The table below covers 11 crystals that contain tin. The densities of states near the Fermi level in it were calculated with TPSS, using VASP. One thing to keep in mind: the structures were relaxed beforehand with a different method, PBEsol. The mean atomic mass column is just worked out from the formula of each crystal.

```
crystal            DOS within 0.2 eV of the Fermi level (states/eV per atom)  mean atomic mass (u)
Co3NiSn2 (Amm2)                                                        1.071                    79
NiPd2Sn (Pmmn)                                                         0.491                    98
TiSi2SnC2 (P3m1)                                                       0.396                    41
NiCu2Sn (Pmmn)                                                         0.396                    76
AuPdSn8 (C222)                                                         0.377                   125
NiPdSn8 (C222)                                                         0.341                   111
CdSnSbCl (Amm2)                                                        0.285                    97
Hg2SnTeSe2 (Immm)                                                      0.256                   134
Hf3GeSnC3 (R3m)                                                        0.241                    95
SnH4 (Cmcm)                                                            0.149                    25
SiSn (Pmma)                                                            0.131                    73
```

For density of states near the Fermi level, the two ends are Co3NiSn2 at 1.071 states/eV per atom and SiSn at 0.131 states/eV per atom. Knowing the mean atomic mass of a crystal in this table doesn't really tell you much about its density of states near the Fermi level.